Computed density, mean nearest-neighbour distance and maximum atomic spin moment of selected crystals that contain europium

Listed are 16 crystals that contain europium with their density, mean nearest-neighbour distance and maximum atomic spin moment, as calculated by r2SCAN in the unnamed plane-wave code. Mean atomic masses are given for reference and were obtained from the formulae, not from the calculations. Whether each of these crystals can actually be made is not established by such calculations, and some exist only on paper.

```
crystal,structure,density (g/cm³),mean atomic mass (u),mean nearest-neighbour distance (Å),max. spin moment of an atom (μB)
EuSi3,Cu3Au type,5.41,59,2.947,6.55
EuTiO3,I4/mcm,6.98,50,2.079,6.59
La3Eu3Ga2O10,Fmm2,7.49,65,2.093,6.62
EuRu4P12,Im-3,5.87,55,2.348,6.65
KEuCu5Pd5,Cmm2,8.51,87,2.605,6.71
EuB6,Pm-3m,5.03,31,1.871,6.73
EuSn3,Cu3Au type,7.84,127,3.363,6.78
KEuAg5Pd5,Cmm2,8.80,105,2.818,6.79
Eu2MnCrSb4,Imm2,7.06,112,2.983,6.81
Eu3BiP,P-6m2,5.80,139,2.984,6.82
EuAlGe,P-6m2,5.93,84,2.749,6.86
NaEuInHg,P4/nmm,7.43,123,3.273,6.86
EuOs4Sb12,Im-3,9.58,140,2.692,6.86
Eu2TeS,P4/mmm,6.28,116,3.128,6.86
Eu3Te2S,P-3m1,6.49,124,3.129,6.87
CaEu,WC type,3.63,96,3.927,7.43
```

Values of the mean nearest-neighbour distance range from 1.871 Å for EuB6 to 3.927 Å for CaEu. On the whole, the mean nearest-neighbour distance is larger where the mean atomic mass is higher, although the tendency is not strict. The tendency does not hold for EuOs4Sb12 compared with CaEu. With mean atomic mass values of 140 u and 96 u, their mean nearest-neighbour distances are 2.692 Å and 3.927 Å, so the mean nearest-neighbour distance of EuOs4Sb12 is smaller.